Calculations with r2SCAN in VASP 6.6.1 gave lattice parameter c and formation energy for 6 crystals of space group P-4 that contain sulfur, as tabulated below.

| crystal | c (Å) | formation energy (eV/atom) |
|---|---|---|
| InCuSeS | 11.3979 | -0.60 |
| TlCuSeS | 11.5571 | -0.31 |
| AlCuTeS | 11.1173 | -0.65 |
| CuBSeS | 9.3464 | -0.31 |
| GaCuSeS | 10.8066 | -0.64 |
| AlCuSeS | 10.7494 | -0.86 |

The largest lattice parameter c in the table belongs to TlCuSeS at 11.5571 Å, the smallest to CuBSeS at 9.3464 Å. Knowing formation energy gives no clear indication of lattice parameter c for these crystals. Replacing one element by the next heavier one in its group raises lattice parameter c each time: AlCuSeS 10.7494 Å, GaCuSeS 10.8066 Å, InCuSeS 11.3979 Å, TlCuSeS 11.5571 Å.